### Calculated work function, mean nearest-neighbour distance and surface energy of films with (110) faces

For 7 films with (110) faces we tabulate the work function, mean nearest-neighbour distance and surface energy. These are computed results, obtained with r2SCAN using the unnamed plane-wave code.

```
crystal         crystal structure    film  work function (eV)  mean nearest-neighbour distance (Å)  surface energy (J/m²)
Nb4WMo5(110)               P4/mmm   6.8 Å                4.62                                 2.72                    3.0
Mn2Al(110)                 I4/mmm   9.7 Å                4.88                                 2.34                    2.5
Al2NiRu(110)               P4/mmm   6.3 Å                4.84                                 2.49                    2.1
Nb2Au3(110)                I4/mmm   4.1 Å                4.40                                 2.77                    1.7
Hf3TiC2N2(110)               P4mm  11.4 Å                2.89                                 2.16                    1.6
LaIrP(110)                 I4_1md   7.3 Å                3.34                                 2.53                    1.1
GaIn(110)               CsCl type  10.0 Å                3.92                                 3.01                    0.3
```

There is a tendency, rather than a strict rule, for a higher surface energy to accompany a larger work function. Compare Hf3TiC2N2(110) with GaIn(110). The surface energy is 1.6 J/m² for Hf3TiC2N2(110) and 0.3 J/m² for GaIn(110), so Hf3TiC2N2(110) has the higher surface energy, but its work function is smaller: 2.89 eV against 3.92 eV. The largest work function in the table belongs to Mn2Al(110), at 4.88 eV, and the smallest to Hf3TiC2N2(110), at 2.89 eV.